We ran PBE+U calculations in SIESTA for 7 crystals that contain silicon and report their band gap and volume per atom in the following table. The column with the mean atomic mass needs no calculation, since the formula fixes it.

| crystal | band gap (eV) | volume per atom (Å³) | mean atomic mass (u) |
|---|---|---|---|
| SiO2 (P3_121) | 5.7 | 12.77 | 20.0 |
| SnSiO4 (F-43m) | 2.3 | 23.47 | 35.1 |
| SiCO4 (F-43m) | 5.8 | 13.78 | 17.3 |
| TiSiO4 (F-43m) | 4.1 | 21.35 | 23.3 |
| TiSi2SnO8 (Immm) | 2.0 | 9.97 | 29.2 |
| Si2GeO6 (C2) | 4.3 | 12.96 | 25.0 |
| SiCO4 (I-4) | 7.0 | 10.42 | 17.3 |

The largest volume per atom belongs to SnSiO4, at 23.47 Å³. The smallest belongs to TiSi2SnO8, at 9.97 Å³. For these crystals, knowing the volume per atom tells you little about the mean atomic mass.